Results for point defects in crystals that contain vanadium: density of states near the Fermi level and distance to the site's neighbours

Below are density of states near the Fermi level and distance to the site's neighbours of 11 point defects in crystals that contain vanadium, all computed with PBEsol using VASP.

| crystal | crystal structure | defect | DOS within 0.4 eV of the Fermi level (states/eV per atom) | mean distance to neighbours (Å) |
|---|---|---|---|---|
| Nb2VN3 | P-6m2 | 8.33% Ta | 0.20 | 2.1890 |
| TaVN2 | P-6 | 11.1% Nb | 0.24 | 2.1548 |
| TiVO4 | Cmmm | 6.25% Cl | 0.46 | 2.3372 |
| VSi2 | P6_222 | 5.56% Ge | 0.47 | 2.5868 |
| TiVMo2N4 | P-3m1 | 25% O | 0.55 | 2.1937 |
| V2Co3Si4 | P-3m1 | 16.7% Pd | 0.60 | 2.4721 |
| TaVH | Cm | 25% Nb | 0.62 | 2.0579 |
| V2H | I4_1/amd | 6.25% Ni | 0.66 | 1.7926 |
| VO | rock salt | Mo-doped, cell of 32 atoms | 0.66 | 2.1429 |
| VPtSi | half-Heusler | 25% Al | 0.74 | 2.5344 |
| VPt3 | Cu3Au type | 25% Ti | 0.97 | 2.7451 |

Across these crystals, the density of states near the Fermi level says little about the distance to the site's neighbours. The distance to the site's neighbours spans from 1.7926 Å for V2H with 6.25% Ni to 2.7451 Å for VPt3 with 25% Ti. Crystals that contain silicon (3 in all) average 2.5311 Å in distance to the site's neighbours, against 2.2016 Å for the remaining ones.